**Films that contain lanthanum and their calculated ionisation energy and minimum direct gap**

The table below collects the ionisation energy and minimum direct gap of 9 films that contain lanthanum, all of which were calculated at the LDA level with CP2K. Before these calculations, all structures were relaxed using PBEsol.

\begin{tabular}{lrrrr}
\hline
crystal & crystal structure & film & ionisation energy (eV) & minimum direct gap (eV) \\
\hline
La2MgTiO6(010) & P2\_1/c & 11.1 Å & 6.09 & 3.0 \\
KLaTi2O6(100) & I-42m & 5.5 Å & 5.33 & 3.1 \\
La2ScInO6(010) & P2\_1/c & 5.7 Å & 5.23 & 2.9 \\
LaYSc2O6(010) & Cm & 6.9 Å & 4.77 & 2.8 \\
NaLaCd4P4(100) & P2/m & 7.0 Å & 4.58 & 0.9 \\
KLaTiO4(100) & P4/nmm & 5.7 Å & 4.56 & 2.4 \\
La2YCu3O6(110) & C2/m & 7.2 Å & 4.37 & 2.4 \\
LaSO(110) & Cmce & 8.0 Å & 3.70 & 1.9 \\
La5As4P(100) & Immm & 4.3 Å & 3.59 & 0.8 \\
\hline
\end{tabular}

In most of these crystals a higher ionisation energy is matched by a larger minimum direct gap, although this holds as a tendency rather than a rule. One departure from the trend concerns NaLaCd4P4(100) and La2YCu3O6(110). Although the ionisation energy of NaLaCd4P4(100) is higher, at 4.58 eV compared with 4.37 eV, its minimum direct gap is smaller, 0.9 eV against 2.4 eV. The comparison of NaLaCd4P4(100) and KLaTiO4(100) is instructive: their ionisation energies, 4.58 eV and 4.56 eV, nearly coincide, yet their minimum direct gaps of 0.9 eV and 2.4 eV are clearly apart.